## Calculated minimum direct gaps for crystals of three elements

SIESTA 5.4.2 was used to calculate minimum direct gaps at the vdW-DF-cx level for 12 crystals of three elements, and the table reports the values obtained. Atomic positions and cell parameters were taken from a preceding r2SCAN relaxation. The mean atomic mass is not a calculated result. It follows directly from the chemical formula.

| crystal | mean atomic mass (u) | minimum direct gap (eV) |
|---|---|---|
| Y2Si2O7 (P2_1/m) | 31.45 | 5.497 |
| HfSiO4 (P2) | 45.10 | 4.911 |
| Sc2Si2O7 (P2_1/m) | 23.46 | 4.595 |
| SiGeO4 (P321) | 27.45 | 4.024 |
| GaAl3N4 (Pm) | 25.84 | 3.676 |
| SrHfO3 (P6_3/mmc) | 62.82 | 3.660 |
| ScInO3 (P3m1) | 41.55 | 2.142 |
| Zr3TiO8 (Pmmm) | 37.46 | 1.815 |
| LiNbS3 (R3c) | 39.21 | 1.051 |
| TaSbO5 (Cmcm) | 54.67 | 0.987 |
| GaIn3S4 (I-42m) | 67.80 | 0.188 |
| Cd5Hg3Te8 (Pm) | 136.54 | 0.151 |

Crystals with a larger minimum direct gap mostly have a lower mean atomic mass. HfSiO4 and GaAl3N4 deviate from this tendency. HfSiO4 has the larger minimum direct gap of the two (4.911 eV against 3.676 eV), yet its mean atomic mass is higher than that of GaAl3N4 (45.10 u against 25.84 u). Another exception occurs for SrHfO3 relative to LiNbS3. Minimum direct gap: 3.660 eV for SrHfO3, 1.051 eV for LiNbS3, so the minimum direct gap of SrHfO3 is larger. Mean atomic mass: 62.82 u for SrHfO3, 39.21 u for LiNbS3, so the mean atomic mass of SrHfO3 is higher. Minimum direct gap ranges from 0.151 eV for Cd5Hg3Te8 to 5.497 eV for Y2Si2O7. For the subset of 4 crystals that contain silicon, the average minimum direct gap is 4.757 eV. The complementary subset averages 1.709 eV.